Table of mean nearest-neighbour distance and density for crystals of space group P3m1

This report covers 7 crystals of space group P3m1. Their mean nearest-neighbour distance and density were obtained from SevenNet-l3i5 calculations carried out with SevenNet. The mean atomic mass in the table is not a result of the calculations but follows directly from the formula.

| crystal | mean atomic mass (u) | mean nearest-neighbour distance (Å) | density (g/cm³) |
|---|---|---|---|
| MgCd2O3 | 49.5 | 2.110 | 5.31 |
| GaIn2N3 | 56.9 | 2.077 | 6.46 |
| MnFe2Pd | 68.3 | 2.440 | 9.59 |
| In3P2N | 70.1 | 2.365 | 5.21 |
| AlBSb2 | 70.3 | 2.435 | 4.83 |
| Cd4SeS3 | 78.1 | 2.588 | 4.78 |
| Ge2Sn | 88.0 | 2.579 | 5.37 |

Sorted from the largest mean nearest-neighbour distance to the smallest mean nearest-neighbour distance, the list starts with Cd4SeS3 at 2.588 Å and ends with GaIn2N3 at 2.077 Å. The mean atomic mass and the mean nearest-neighbour distance broadly move together here. Where the mean atomic mass is higher, the mean nearest-neighbour distance is mostly larger too. Compare GaIn2N3 with MgCd2O3. Although GaIn2N3 has a higher mean atomic mass (56.9 u versus 49.5 u), its mean nearest-neighbour distance is smaller (2.077 Å versus 2.110 Å).